# Results for point defects in crystals that contain sulfur: maximum gap near the Fermi level and maximum atomic spin moment

For 10 point defects in crystals that contain sulfur, we calculated the maximum gap near the Fermi level and maximum atomic spin moment with HSE06, using VASP 6.6.1. The results are collected in the following table. The atomic positions and cell shapes were relaxed with r2SCAN+D3(BJ) first.

```
crystal     crystal structure                        defect  max. gap near the Fermi level (eV)  max. spin moment of an atom (μB)
AlS                    P6_3mc     I-doped, cell of 48 atoms                                 1.6                              0.03
Sn2SeS3                  P3m1    Al-doped, cell of 24 atoms                                 1.0                              0.08
ZrSnS4                   P3m1    In-doped, cell of 24 atoms                                 1.5                              0.10
SbAsS3                   C2/m  Sb vacancy, cell of 29 atoms                                 1.2                              0.12
Ga3InS4                  P3m1    As-doped, cell of 32 atoms                                 1.3                              0.21
In2SeS                 P6_3mc     P-doped, cell of 32 atoms                                 0.8                              0.23
GaS                  P6_3/mmc    As-doped, cell of 32 atoms                                 1.4                              0.24
GeSnSe3S                 P3m1     P-doped, cell of 24 atoms                                 0.2                              0.29
W5Te4Se2S4                 Cm                        10% Sb                                 0.3                              0.35
WMo3Se2S6                Pmm2    Br-doped, cell of 24 atoms                                 0.6                              0.35
```

Looking at the maximum gap near the Fermi level column, the values range from 0.2 eV for P-doped GeSnSe3S up to 1.6 eV for I-doped AlS. In most cases, the crystal with the larger maximum gap near the Fermi level has the smaller maximum atomic spin moment. An exception: As-doped GaS has a maximum gap near the Fermi level of 1.4 eV and Al-doped Sn2SeS3 one of 1.0 eV, so the maximum gap near the Fermi level of As-doped GaS is larger. Even so, the maximum atomic spin moment of As-doped GaS (0.24 μB) is larger than that of Al-doped Sn2SeS3 (0.08 μB).